Calculated elastic constant C13 and Young's modulus of crystals that contain silicon

Collected here are the elastic constant C13 and Young's modulus of 18 crystals that contain silicon, as obtained from HSE06 calculations in the unnamed plane-wave code.

| crystal | C13 (GPa) | Young's modulus (GPa) |
|---|---|---|
| SiO2 (I-42d) | 15.7 | 68.82 |
| Ba6SiGeO2 (P4/mmm) | 21.8 | 69.70 |
| Sr6SiGeO2 (P4/mmm) | 22.3 | 98.23 |
| BaAuSi2Ge (I4mm) | 38.2 | 125.05 |
| NaCdAgSiS4 (I-4) | 38.9 | 44.16 |
| BaMgSi3 (I-4m2) | 47.0 | 39.97 |
| Ga2SiS (I-42d) | 47.1 | 100.69 |
| LuSiO (R-3m) | 61.2 | 181.46 |
| WSi2 (I4/mmm) | 99.2 | 496.86 |
| Al3Co4Si (R3) | 107.2 | 284.57 |
| Ti2TaSi2 (P4/mbm) | 120.0 | 294.41 |
| HfMoSi2C4 (P3m1) | 131.1 | 100.99 |
| TiCo2Si2 (I4/mmm) | 131.2 | 278.64 |
| Zn2SiSnO6 (R3) | 140.5 | 289.77 |
| HfTa2SiC4 (P3m1) | 143.8 | 183.03 |
| VMoSi2C4 (P3m1) | 146.5 | 198.38 |
| NbMoSi (P-62m) | 158.8 | 331.07 |
| TaMoSi (P-62m) | 167.9 | 354.49 |

WSi2 has the highest Young's modulus in the table, 496.86 GPa, and BaMgSi3 the lowest Young's modulus, 39.97 GPa. A tendency can be seen for the elastic constant C13 to be higher in crystals whose Young's modulus is higher. Against this trend, WSi2 has a higher Young's modulus than VMoSi2C4 (496.86 GPa and 198.38 GPa), but an elastic constant C13 that is lower, 99.2 GPa as opposed to 146.5 GPa. Close in Young's modulus (181.46 GPa and 183.03 GPa), the crystals LuSiO and HfTa2SiC4 are far apart in elastic constant C13, at 61.2 GPa and 143.8 GPa. Averaged over the 3 crystals that contain barium, the Young's modulus is 78.24 GPa. For the remaining crystals the mean is 220.37 GPa.